Calculated density and mean nearest-neighbour distance of crystals of space group Imm2

Listed are 11 crystals of space group Imm2 together with their density and mean nearest-neighbour distance. The numbers come from calculations with MACE-MPA-0+D3(BJ), run in MACE. Unlike the other columns, the mean atomic mass comes from the formula alone and needs no calculation.

```
crystal      density (g/cm³)  mean nearest-neighbour distance (Å)  mean atomic mass (u)
Mg2SiH2O5                2.2                                1.469                  15.9
Al2GaN3                  4.3                                1.899                  27.6
Si2GeSn3N8               6.5                                1.943                  42.6
BaSrTi2O6                5.5                                2.070                  41.7
NaLaZr2O6                5.4                                2.155                  44.0
BaSrHf2O6                7.9                                2.197                  67.8
BaSrZr2O6                5.7                                2.215                  50.3
GaIn4As4N                5.7                                2.473                  84.3
TaNbAs2                 10.4                                2.595                 105.9
Ga2InSb3                 5.6                                2.678                 103.3
Ba5In4Te4S7              5.0                                2.710                  94.0
```

The largest mean nearest-neighbour distance in the table belongs to Ba5In4Te4S7, at 2.710 Å. At the other end, Mg2SiH2O5 has the smallest mean nearest-neighbour distance, at 1.469 Å. By and large, the mean atomic mass and the mean nearest-neighbour distance rise together here: where the mean atomic mass is higher, the mean nearest-neighbour distance is usually larger too. There are exceptions, TaNbAs2 among them. Its mean atomic mass (105.9 u) is higher than that of Ba5In4Te4S7 (94.0 u), while its mean nearest-neighbour distance (2.595 Å) is smaller than that of Ba5In4Te4S7 (2.710 Å). The series BaSrTi2O6 2.070 Å, BaSrZr2O6 2.215 Å, BaSrHf2O6 2.197 Å replaces one element by the next one down its group each time. The mean nearest-neighbour distance does not change in one direction throughout.